**Density of states near the Fermi level and degree of spin polarisation near the Fermi level of crystals that contain manganese**

The rows hold 10 crystals that contain manganese. Their density of states near the Fermi level and degree of spin polarisation near the Fermi level are calculated values, obtained with WC in FLEUR. Before these calculations, each structure was relaxed with PBE. The mean atomic masses need no calculation. The formulas fix them.

```
crystal     structure  DOS within 0.2 eV of the Fermi level (states/eV per atom)  mean atomic mass (u)  degree of spin polarisation (%)
MnGa2Mo        P2_1/m                                                       0.60                  72.6                              8.0
Mn3Co3Ni4        P4mm                                                       1.38                  57.6                              8.6
MnRh2Sn       Heusler                                                       0.50                  94.9                              9.7
MnFe4Co3         Cmm2                                                       1.07                  56.9                             10.7
MnNi4Cu3       I4/mmm                                                       0.96                  60.0                             21.2
MnCoPd3Pt3      P-4m2                                                       1.21                 127.3                             26.4
MnCoCuPb        F-43m                                                       0.88                  96.2                             38.8
MnO         rock salt                                                       0.47                  35.5                             41.6
MnCoPd2          Pmmm                                                       0.84                  81.7                             61.9
MnFeCo3Pd3       P4mm                                                       0.95                  75.9                             62.5
```

Here the degree of spin polarisation near the Fermi level of a crystal does not help to predict its mean atomic mass. At the top for degree of spin polarisation near the Fermi level stands MnFeCo3Pd3, with 62.5 %. At the bottom stands MnGa2Mo, with 8.0 %.